Calculated elastic constant C11 and formation energy of crystals with the cubic perovskite structure

The table summarizes SevenNet-l3i5 results from SevenNet for the elastic constant C11 and formation energy of 7 crystals with the cubic perovskite structure.

```
crystal  C11 (GPa)  formation energy (eV/atom)
KHgCl3          45                     -1.1365
RbPbI3          45                     -1.0635
LaFeS3         168                     -1.0336
BaSiO3         246                     -2.4254
AlGaO3         249                     -1.5519
BaTiO3         273                     -3.0812
AlInO3         295                     -1.8494
```

Broadly, crystals with a higher formation energy tend to have a lower elastic constant C11. Not every crystal follows this pattern. Compare LaFeS3 and KHgCl3, whose formation energy values are -1.0336 eV/atom and -1.1365 eV/atom, respectively. Although the formation energy of LaFeS3 is higher, its elastic constant C11 (168 GPa) is higher than that of KHgCl3 (45 GPa). Among these crystals, LaFeS3 has the highest formation energy at -1.0336 eV/atom, while BaTiO3 has the lowest at -3.0812 eV/atom.